Results for crystals of three elements: transverse speed of sound, linear thermal expansion coefficient at 300 K, entropy at 298 K and volume per atom

The table below covers 8 crystals of three elements. Its columns give the transverse speed of sound, linear thermal expansion coefficient at 300 K, entropy at 298 K and volume per atom. None of these values was measured. They come from PET-OMAD-S calculations in UPET.

```
crystal                transverse speed of sound (km/s)  linear thermal expansion at 300 K (×10⁻⁶/K)  entropy at 298 K (J/(K·mol of atoms))  volume per atom (Å³)
Ba3SrCl8 (Pm-3m)                                    1.7                                           23                                   41.5                 30.66
Lu3InC (Pm-3m)                                      2.5                                            9                                   38.2                 21.06
AlIn2As3 (I-4m2)                                    2.3                                            6                                   35.8                 26.32
LiMgSb (half-Heusler)                               2.6                                           16                                   31.7                 23.89
NiIr3Si8 (Pm-3m)                                    2.3                                            8                                   24.5                 14.64
Al4CoRu3 (Im-3m)                                    3.8                                            8                                   24.0                 12.73
NiW2B2 (Immm)                                       3.6                                            6                                   20.6                 10.18
TiV2B6 (R-3m)                                       6.8                                            7                                   10.2                  7.88
```

The transverse speed of sound and the volume per atom mostly move in opposite directions here. Where the transverse speed of sound is higher, the volume per atom is usually smaller. Compare LiMgSb with NiIr3Si8. The transverse speed of sound is 2.6 km/s for LiMgSb and 2.3 km/s for NiIr3Si8. By the tendency, you would expect the opposite of what we find: the volume per atom of LiMgSb is larger, 23.89 Å³ against 14.64 Å³. The highest transverse speed of sound belongs to TiV2B6 (6.8 km/s). The lowest transverse speed of sound belongs to Ba3SrCl8 (1.7 km/s).